We calculated the minimum direct gap and ionisation energy of 8 films with (110) faces. The method was HSE06, and the runs were done in VASP 6.6.1. The structures were relaxed beforehand. That was done with PBE.

\begin{tabular}{lrrrr}
\hline
crystal & crystal structure & film & minimum direct gap (eV) & ionisation energy (eV) \\
\hline
TiSnO4(110) & I4\_1md & 9.5 Å & 3.9 & 8.927 \\
NaBr(110) & rock salt & 4.3 Å & 5.0 & 7.121 \\
KCl(110) & rock salt & 11.3 Å & 5.5 & 6.744 \\
HfSiO4(110) & F-43m & 8.8 Å & 1.8 & 6.739 \\
K2IBr(110) & P4/mmm & 14.8 Å & 4.3 & 5.979 \\
ZnSe2(110) & Pa-3 & 6.7 Å & 1.7 & 5.642 \\
Ga2BiSb(110) & I-42d & 6.7 Å & 0.6 & 4.613 \\
RbKAu2(110) & Heusler & 11.6 Å & 0.9 & 3.451 \\
\hline
\end{tabular}

The ionisation energy and the minimum direct gap tend to move together. A higher ionisation energy usually comes with a larger minimum direct gap. There can be exceptions. Compare TiSnO4(110) with KCl(110). The ionisation energy is 8.927 eV for TiSnO4(110) and 6.744 eV for KCl(110). The minimum direct gap is 3.9 eV for TiSnO4(110) and 5.5 eV for KCl(110). So here the trend breaks, since the minimum direct gap of TiSnO4(110) is smaller. KCl(110) has the largest minimum direct gap here, 5.5 eV. Ga2BiSb(110) has the smallest, 0.6 eV.